Listed below are 7 crystals of space group P3m1 that contain chlorine with their effective hole mass, band gap, volume per atom and density. All values were computed with PBEsol using VASP. These calculations leave open whether every crystal listed can be made. Some are known only on paper.

| crystal | hole mass (mₑ) | band gap (eV) | volume per atom (Å³) | density (g/cm³) |
|---|---|---|---|---|
| LuCuNCl | 2.0 | 1.52 | 16.57 | 7.2 |
| NaAgCl2 | 1.3 | 1.84 | 21.02 | 4.0 |
| Na2LiBr2Cl | 1.0 | 4.28 | 22.61 | 3.0 |
| LiAgBrCl | 1.2 | 2.10 | 24.77 | 3.9 |
| Cu2ICl | 0.4 | 0.46 | 22.49 | 5.3 |
| LiAg2BrCl2 | 0.8 | 1.61 | 20.08 | 5.1 |
| CuAgBrCl | 0.5 | 0.32 | 23.33 | 5.1 |

The band gap and the density broadly move in opposite directions across the table. LuCuNCl and CuAgBrCl depart from this. LuCuNCl has the larger band gap (1.52 eV against 0.32 eV), yet its density is higher (7.2 g/cm³ against 5.1 g/cm³). The density ranges from 3.0 g/cm³ for Na2LiBr2Cl to 7.2 g/cm³ for LuCuNCl. Averaged over the 3 crystals that contain copper, the density is 5.9 g/cm³. The remaining crystals average 4.0 g/cm³.